Data set: bulk modulus, shear modulus, lattice parameter a and transverse speed of sound of crystals of space group P-42m that contain tellurium

This data set contains 7 crystals of space group P-42m that contain tellurium. For each, VASP with PBEsol provides the calculated bulk modulus, shear modulus, lattice parameter a and transverse speed of sound.

| crystal | bulk modulus (GPa) | shear modulus (GPa) | a (Å) | transverse speed of sound (km/s) |
|---|---|---|---|---|
| Zn4TeSe2S | 64 | 28.4 | 5.68 | 2.3 |
| ZnAl2Te4 | 38 | 21.8 | 5.89 | 2.1 |
| Al2CdTe4 | 33 | 16.5 | 5.95 | 1.8 |
| Al2HgTe4 | 34 | 16.4 | 5.95 | 1.7 |
| Zn2CdHgTe4 | 46 | 18.2 | 6.26 | 1.7 |
| Cd4TeSe2S | 51 | 15.2 | 6.12 | 1.7 |
| Hg4TeSe2S | 50 | 13.0 | 6.18 | 1.3 |

- As a rule, though not without exceptions, the lattice parameter a is smaller where the transverse speed of sound is higher.
- Zn2CdHgTe4 and Hg4TeSe2S run against this tendency: Zn2CdHgTe4 has the higher transverse speed of sound (1.7 km/s against 1.3 km/s), yet its lattice parameter a is larger (6.26 Å against 6.18 Å).
- The table's largest lattice parameter a belongs to Zn2CdHgTe4 (6.26 Å), its smallest to Zn4TeSe2S (5.68 Å).
- The lattice parameter a rises steadily as one element moves down its group: Zn4TeSe2S 5.68 Å, Cd4TeSe2S 6.12 Å, Hg4TeSe2S 6.18 Å.